Listed here are the bulk modulus, Debye temperature and elastic constant C11 of 11 crystals of space group P6_3mc, each value calculated with SevenNet-l3i5 in SevenNet 0.13.0.

| crystal | bulk modulus (GPa) | elastic Debye temperature (K) | C11 (GPa) |
|---|---|---|---|
| MgO | 115.4 | 600.0 | 183.85 |
| SiSnC2 | 154.4 | 575.2 | 278.62 |
| VSiC2 | 234.0 | 618.5 | 354.67 |
| CaCdGeP2 | 40.6 | 216.6 | 60.25 |
| MoSiC2 | 271.6 | 516.4 | 401.90 |
| Ga2InP3 | 62.9 | 334.3 | 108.21 |
| Hg2SeS | 45.5 | 143.8 | 62.97 |
| CdO | 100.0 | 234.6 | 129.60 |
| Ga2InN3 | 150.2 | 477.7 | 251.39 |
| Ga2InAs3 | 51.9 | 253.6 | 87.56 |
| B4P3N | 174.5 | 966.5 | 324.76 |

The Debye temperature of B4P3N, 966.5 K, is the highest in the table, and that of Hg2SeS, 143.8 K, is the lowest. Where the bulk modulus is higher, the Debye temperature tends to be higher too. I note MoSiC2 and MgO as one departure from the rule. The bulk modulus of MoSiC2 (271.6 GPa) is higher than that of MgO (115.4 GPa), and still its Debye temperature, 516.4 K, is lower than 600.0 K. Down the group, each replacement lowers the Debye temperature: Ga2InN3 477.7 K, Ga2InP3 334.3 K, Ga2InAs3 253.6 K.